Results for maximum shift of a host atom and outward shift of the neighbours of point defects in crystals that contain silicon

For 14 point defects in crystals that contain silicon, the maximum shift of a host atom and outward shift of the neighbours were calculated with GFN1-xTB in tblite 0.8.0, and the results are collected in the following table.

| crystal | crystal structure | defect | max. shift of a host atom (Å) | mean outward shift of neighbours (Å) |
|---|---|---|---|---|
| Si5Sn | I-4m2 | Sn vacancy, cell of 29 atoms | 0.639 | -0.545 |
| Si4GeSn | P-1 | Ge vacancy, cell of 35 atoms | 0.710 | -0.441 |
| Si4Ge5Sn | I-4 | Ge vacancy (next to 4 Si), cell of 39 atoms | 0.362 | -0.335 |
| Si2GeSn | P-4m2 | Si-on-Sn antisite, cell of 32 atoms | 0.206 | -0.205 |
| Si5GeSn2 | Cmm2 | Si-on-Sn antisite, cell of 32 atoms | 0.424 | -0.191 |
| Si3Ge7 | R3m | Si vacancy (site 3 of 3), cell of 29 atoms | 0.158 | -0.106 |
| Si5GeN8 | Pm | N vacancy (site 8 of 8), cell of 27 atoms | 0.117 | -0.061 |
| SiGe3 | R-3m | Si-on-Ge antisite (site 1 of 3), cell of 72 atoms | 0.043 | -0.041 |
| SiGe | Pmna | Si-on-Ge antisite, −3% biaxial strain in the (001) plane, cell of 32 atoms | 0.045 | -0.037 |
| Si7Ge | P-4m2 | Ge-on-Si antisite (site 2 of 4), −3% biaxial strain in the (001) plane, cell of 32 atoms | 0.064 | 0.060 |
| Si3Ge6Sn | R3m | Sn-on-Ge antisite (site 6 of 6), cell of 30 atoms | 0.191 | 0.148 |
| Si7Ge7Sn2 | C2 | Sn-on-Si antisite (next to 1 Ge and 3 Si), cell of 32 atoms | 0.265 | 0.200 |
| Si5Ge3 | Pm | Ge vacancy (site 6 of 6), cell of 31 atoms | 0.931 | 0.212 |
| SiGe4C5 | Cm | Si-on-C antisite (site 1 of 5), cell of 30 atoms | 0.272 | 0.258 |

The values of the maximum shift of a host atom extend from 0.043 Å, obtained for the Si-on-Ge antisite in SiGe3, up to 0.931 Å, obtained for the Ge vacancy in Si5Ge3. The outward shift of the neighbours and the maximum shift of a host atom do not appear to be related in any clear way for the crystals listed here.